Below are 14 point defects in crystals that contain mercury with their density of states near the Fermi level and distance to the site's neighbours. All values come from PBEsol calculations run in VASP 6.6.1.

```
crystal	crystal structure	defect	DOS within 0.4 eV of the Fermi level (states/eV per atom)	mean distance to neighbours (Å)
Sr3Ca3Hg4	Amm2	25% Al	0.916	3.31
HgPt3	Cu3Au type	Zn-doped, cell of 32 atoms	0.857	2.77
Ti2HgSn	Pmmm	12.5% Bi	0.831	3.00
CaHgBi	half-Heusler	Zn-doped, cell of 24 atoms	0.535	2.99
TaHg3	Cu3Au type	16.7% Pb	0.526	3.06
Na6HgSb	P-6m2	In-doped, cell of 48 atoms	0.374	3.39
Li4NiHg2Sn	R3m	Cu-doped, cell of 32 atoms	0.332	2.70
Hg	P6/mmm	Mg-doped, cell of 27 atoms	0.273	3.16
Ag3Hg	Cu3Au type	Sn-doped, cell of 32 atoms	0.268	2.93
HgGeN2	P3m1	25% Li	0.238	2.03
Hg4Pt	Im-3m	Pd-doped, cell of 25 atoms	0.203	2.69
Hg2AsI	R3m	25% Se	0.202	2.71
Ba2CuHgO4	P4/mmm	Li-doped, cell of 32 atoms	0.086	2.02
Mg2ZnHgO4	Pmmm	12.5% Sb, +1% biaxial strain in the (100) plane	0.045	2.37
```

The distance to the site's neighbours and the density of states near the Fermi level tend to rise together: where the distance to the site's neighbours is larger, the density of states near the Fermi level is usually higher. The tendency does not hold for Mg-doped Hg and Zn-doped HgPt3. With a distance to the site's neighbours of 3.16 Å against 2.77 Å, Mg-doped Hg still has a density of states near the Fermi level of 0.273 states/eV per atom, which is lower than the 0.857 states/eV per atom of Zn-doped HgPt3. In-doped Na6HgSb and Ti2HgSn with 12.5% Bi also go against the trend: In-doped Na6HgSb has the larger distance to the site's neighbours (3.39 Å against 3.00 Å), yet its density of states near the Fermi level is lower than that of Ti2HgSn with 12.5% Bi (0.374 states/eV per atom against 0.831 states/eV per atom). Of all entries, Sr3Ca3Hg4 with 25% Al reaches the highest density of states near the Fermi level with 0.916 states/eV per atom, while Mg2ZnHgO4 with 12.5% Sb stays at 0.045 states/eV per atom, the lowest value listed.